Calculations with r2SCAN+rVV10 in the unnamed code gave the volume per atom and density of 8 crystals with the fluorite structure, which the table reports. The mean atomic mass follows from the chemical formula and is not a result of the calculations.

| crystal | volume per atom (Å³) | mean atomic mass (u) | density (g/cm³) |
|---|---|---|---|
| LuH2 | 10.3 | 59.00 | 9.5 |
| CdF2 | 12.9 | 50.14 | 6.5 |
| HfO2 | 10.7 | 70.16 | 10.9 |
| PbF2 | 17.1 | 81.73 | 8.0 |
| ZrAg2 | 22.5 | 102.32 | 7.6 |
| MoS2 | 16.7 | 53.36 | 5.3 |
| PbSe2 | 28.9 | 121.71 | 7.0 |
| WS2 | 16.6 | 82.65 | 8.2 |

Across the table, the volume per atom mostly increases with the mean atomic mass. The tendency does not hold for LuH2 compared with CdF2. Although the mean atomic mass of LuH2 is higher, at 59.00 u against 50.14 u, its volume per atom of 10.3 Å³ is smaller than the 12.9 Å³ of CdF2. The volume per atom is largest for PbSe2, at 28.9 Å³, and smallest for LuH2, at 10.3 Å³.